## Calculated surface energy and mean nearest-neighbour distance for films with (001) faces that contain silver

Listed here are 9 films with (001) faces that contain silver with their surface energy and mean nearest-neighbour distance. These are calculated values, obtained with PET-OMat-S in UPET, not measurements.

```
crystal          crystal structure    film  surface energy (J/m²)  mean nearest-neighbour distance (Å)
AgP2(001)                   P2_1/c   7.2 Å                   0.87                                2.252
Al2CuAg2(001)                 C2/m  13.9 Å                   0.96                                2.689
Al3Ag(001)                    C2/m   9.6 Å                   0.79                                2.764
Mn2AgPdAs2(001)              P-4m2   6.5 Å                   0.54                                2.772
Li2AgSn2(001)             I4_1/amd  19.8 Å                   0.88                                2.780
Ag2Te(001)                  P2_1/c  11.6 Å                   0.29                                2.808
Mg2AgSn2(001)             I4_1/amd  15.7 Å                   0.55                                2.864
AlAg(001)                 I4_1/amd   6.3 Å                   0.93                                2.875
ScAg2(001)                  I4/mmm   9.0 Å                   1.20                                2.930
```

The surface energy ranges from 0.29 J/m² for Ag2Te(001) to 1.20 J/m² for ScAg2(001). In this table the mean nearest-neighbour distance and the surface energy show no clear relation to each other. A similar mean nearest-neighbour distance does not guarantee a similar surface energy. For Mg2AgSn2(001) and AlAg(001) the mean nearest-neighbour distance is 2.864 Å and 2.875 Å, while the surface energy is 0.55 J/m² and 0.93 J/m².